### Calculated mean nearest-neighbour distance and bulk modulus for crystals that contain tellurium

The table below lists the mean nearest-neighbour distance and bulk modulus of 8 crystals that contain tellurium, all calculated with PET-OMat-S in UPET.

```
crystal            mean nearest-neighbour distance (Å)  bulk modulus (GPa)
Pd4Te3S5 (R3)                                     2.48                  80
CdNiTe2 (Cm)                                      2.59                  45
Cd6Te3SeS2 (P31m)                                 2.67                  41
Cd4Te3S (P-43m)                                   2.71                  38
Zn3HgTe3S (Pmm2)                                  2.55                  44
Ni5Te8 (C2/m)                                     2.60                  64
ScNi6TeC2S (Pm)                                   2.01                  66
Cu3SbTe4 (I-42m)                                  2.61                  50
```

There is a general tendency for the mean nearest-neighbour distance to be smaller where the bulk modulus is higher, with some exceptions. Ni5Te8 and Zn3HgTe3S go against it. The bulk modulus of Ni5Te8 is higher than that of Zn3HgTe3S (64 GPa and 44 GPa), but the mean nearest-neighbour distance of Ni5Te8 is larger: 2.60 Å compared with 2.55 Å. The largest mean nearest-neighbour distance here belongs to Cd4Te3S, at 2.71 Å. The smallest mean nearest-neighbour distance belongs to ScNi6TeC2S, at 2.01 Å.